Minimum direct gaps for a set of crystals of space group P3m1

We used CP2K with PBE to calculate the minimum direct gaps of 10 crystals of space group P3m1. The table shows the values. All structures were first relaxed with PBEsol. The mean atomic mass needs no calculation. It follows from the formula.

<table>
<tr><th>crystal</th><th>minimum direct gap (eV)</th><th>mean atomic mass (u)</th></tr>
<tr><td>B3BiSbAs</td><td>0.622</td><td>73.02</td></tr>
<tr><td>Ga2AsP</td><td>0.873</td><td>61.34</td></tr>
<tr><td>Ge3SnC4</td><td>2.532</td><td>48.08</td></tr>
<tr><td>ScGa2InN4</td><td>1.188</td><td>44.41</td></tr>
<tr><td>LaAlO3</td><td>2.632</td><td>42.78</td></tr>
<tr><td>AlGa7N8</td><td>2.088</td><td>39.19</td></tr>
<tr><td>Si5PbC6</td><td>1.339</td><td>34.97</td></tr>
<tr><td>Sc2GaN3</td><td>2.434</td><td>33.61</td></tr>
<tr><td>Mg4GeSnO8</td><td>2.712</td><td>29.75</td></tr>
<tr><td>Si4SnC5</td><td>2.571</td><td>29.11</td></tr>
</table>

The largest minimum direct gap in the table is that of Mg4GeSnO8, 2.712 eV. The smallest is that of B3BiSbAs, 0.622 eV. In general, a larger minimum direct gap goes with a lower mean atomic mass, with some exceptions. For Ge3SnC4 and Si5PbC6 the order is not as expected. Ge3SnC4 has a larger minimum direct gap (2.532 eV against 1.339 eV) and a higher mean atomic mass (48.08 u against 34.97 u). With almost equal minimum direct gaps (2.532 eV and 2.571 eV), Ge3SnC4 and Si4SnC5 still differ in mean atomic mass: 48.08 u against 29.11 u. Averaged over the 3 crystals that contain tin, the minimum direct gap is 2.605 eV. The other crystals average 1.597 eV.